**Maximum zone-centre phonon frequency without LO shift, elastic constant C12 and Young's modulus of crystals of space group P-43m that contain phosphorus**

The table below lists the maximum zone-centre phonon frequency without LO shift, elastic constant C12 and Young's modulus of 9 crystals of space group P-43m that contain phosphorus, all calculated with PBEsol in Quantum ESPRESSO.

| crystal | max. phonon at Γ, no LO shift (cm⁻¹) | C12 (GPa) | Young's modulus (GPa) |
|---|---|---|---|
| AlIn3P4 | 393.26 | 56.55 | 90.26 |
| Al4AsP3 | 423.95 | 63.01 | 112.90 |
| Si3P4 | 505.97 | 47.09 | 134.35 |
| Sn3P4 | 308.46 | 30.10 | 72.06 |
| Al4P3N | 516.99 | 78.84 | 140.08 |
| In4Sb3P | 275.26 | 37.57 | 57.56 |
| Cu3PSe4 | 309.13 | 65.01 | 63.95 |
| Al4Sb3P | 363.72 | 45.23 | 82.42 |
| In3BP4 | 543.34 | 63.41 | 104.78 |

The highest maximum zone-centre phonon frequency without LO shift in the table belongs to In3BP4, at 543.34 cm⁻¹, while In4Sb3P has the lowest, at 275.26 cm⁻¹. The maximum zone-centre phonon frequency without LO shift tends to follow the Young's modulus, being higher for most crystals whose Young's modulus is higher. Si3P4 and In3BP4 go against this tendency: with a Young's modulus of 134.35 GPa, Si3P4 exceeds In3BP4 (104.78 GPa) in this respect, yet its maximum zone-centre phonon frequency without LO shift, 505.97 cm⁻¹, is lower than that of In3BP4, 543.34 cm⁻¹.